Below are the maximum atomic spin moment, distance to the site's neighbours and density of states near the Fermi level of 8 point defects in crystals that contain manganese. The values come from PBEsol calculations done in the unnamed plane-wave code, not from measurement.

\begin{tabular}{lrrrrr}
\hline
crystal & crystal structure & defect & max. spin moment of an atom (μB) & mean distance to neighbours (Å) & DOS within 0.4 eV of the Fermi level (states/eV per atom) \\
\hline
MnPtSn & half-Heusler & 12.5\% Ir & 3.615 & 2.622 & 0.62 \\
MnAlCo2 & Heusler & Fe-doped, cell of 32 atoms & 2.649 & 2.425 & 0.62 \\
Mn3Si & Fm-3m & 16.7\% Co & 2.248 & 2.405 & 0.68 \\
MnPt & P4/mmm & V-doped, cell of 32 atoms & 3.464 & 2.688 & 0.64 \\
MnCo2Ge & Heusler & Ga-doped, cell of 32 atoms & 2.945 & 2.466 & 0.42 \\
Sr3MnN3 & P6\_3/m & B-doped, cell of 28 atoms & 0.866 & 1.798 & 0.44 \\
MnCoP & Pnma & 12.5\% B & 2.417 & 2.238 & 0.63 \\
Mn2Fe2Co & I4mm & Pt-doped, cell of 25 atoms & 2.410 & 2.530 & 1.21 \\
\hline
\end{tabular}

The distance to the site's neighbours and the maximum atomic spin moment broadly follow each other in this table: where one is larger, the other is mostly larger. Compare Pt-doped Mn2Fe2Co and Fe-doped MnAlCo2: Pt-doped Mn2Fe2Co has a larger distance to the site's neighbours, 2.530 Å against 2.425 Å, and still its maximum atomic spin moment of 2.410 μB is smaller than the 2.649 μB of Fe-doped MnAlCo2. The distance to the site's neighbours ranges from 1.798 Å for B-doped Sr3MnN3 to 2.688 Å for V-doped MnPt.